Results for minimum direct gaps of crystals that contain indium

The table lists the minimum direct gaps of 11 crystals that contain indium, as calculated with PBE0 in PySCF. Prior to these calculations, all structures were relaxed with PBE+D3(BJ). The mean atomic mass in the table is not a result of the calculations but follows from the formula.

```json
[
  {"crystal": "InN", "structure": "wurtzite", "minimum direct gap (eV)": 1.21, "mean atomic mass (u)": 64.41},
  {"crystal": "InN", "structure": "P-6m2", "minimum direct gap (eV)": 0.35, "mean atomic mass (u)": 64.41},
  {"crystal": "InS", "structure": "P6_3/mmc", "minimum direct gap (eV)": 2.21, "mean atomic mass (u)": 73.44},
  {"crystal": "InS", "structure": "C2/m", "minimum direct gap (eV)": 2.79, "mean atomic mass (u)": 73.44},
  {"crystal": "InS", "structure": "P-6m2", "minimum direct gap (eV)": 2.14, "mean atomic mass (u)": 73.44},
  {"crystal": "TaInSe2S2", "structure": "Pm", "minimum direct gap (eV)": 1.44, "mean atomic mass (u)": 86.31},
  {"crystal": "In4Se3S", "structure": "P3m1", "minimum direct gap (eV)": 1.77, "mean atomic mass (u)": 91.03},
  {"crystal": "In4TeSe2S", "structure": "P3m1", "minimum direct gap (eV)": 1.55, "mean atomic mass (u)": 97.11},
  {"crystal": "In4Te2SeS", "structure": "P3m1", "minimum direct gap (eV)": 1.32, "mean atomic mass (u)": 103.19},
  {"crystal": "InTe", "structure": "P-6m2", "minimum direct gap (eV)": 1.41, "mean atomic mass (u)": 121.21},
  {"crystal": "InTe", "structure": "P6_3/mmc", "minimum direct gap (eV)": 1.53, "mean atomic mass (u)": 121.21}
]
```

The mean atomic mass does not follow the minimum direct gap in any clear way here. The mean minimum direct gap is 1.89 eV for the 7 crystals that contain sulfur and 1.12 eV for all others. The minimum direct gap of In4TeSe2S, 1.55 eV, is close to that of InTe (P6_3/mmc), 1.53 eV. The mean atomic mass, however, is 97.11 u for In4TeSe2S and 121.21 u for InTe (P6_3/mmc).

Some of these crystals exist only on paper, and calculations of this kind do not show whether all of them can be made.